Formation energy and mean nearest-neighbour distance for a set of crystals of space group P2

The table below lists the formation energy and mean nearest-neighbour distance of 11 crystals of space group P2, all calculated with r2SCAN in VASP.

<table>
<tr><th>crystal</th><th>formation energy (eV/atom)</th><th>mean nearest-neighbour distance (Å)</th></tr>
<tr><td>ZnAgAuGeTe4</td><td>-0.1905</td><td>2.67</td></tr>
<tr><td>AlCuMo2Se8</td><td>-0.3362</td><td>2.45</td></tr>
<tr><td>ZrHfCoNi3Si4</td><td>-0.7979</td><td>2.37</td></tr>
<tr><td>AlCuMo2S8</td><td>-0.4933</td><td>2.33</td></tr>
<tr><td>AlGa2InP2N2</td><td>-0.3968</td><td>2.10</td></tr>
<tr><td>LaLuTa2O8</td><td>-3.5689</td><td>1.99</td></tr>
<tr><td>Lu2TaNbO8</td><td>-3.5138</td><td>1.97</td></tr>
<tr><td>HfGe2SnO8</td><td>-2.2978</td><td>1.92</td></tr>
<tr><td>ZrHf2SiO8</td><td>-3.5007</td><td>1.91</td></tr>
<tr><td>ZrHfGe2O8</td><td>-2.7493</td><td>1.91</td></tr>
<tr><td>AlCuMo2O8</td><td>-2.1825</td><td>1.86</td></tr>
</table>

As a rule, crystals with a higher formation energy also have a larger mean nearest-neighbour distance, though there are exceptions. Compared with LaLuTa2O8, AlCuMo2O8 has the higher formation energy (-2.1825 eV/atom against -3.5689 eV/atom), yet its mean nearest-neighbour distance of 1.86 Å is smaller than the 1.99 Å of LaLuTa2O8. For AlCuMo2O8 -2.1825 eV/atom, AlCuMo2S8 -0.4933 eV/atom, AlCuMo2Se8 -0.3362 eV/atom, where a single element moves down its group, the formation energy rises steadily from one crystal to the next.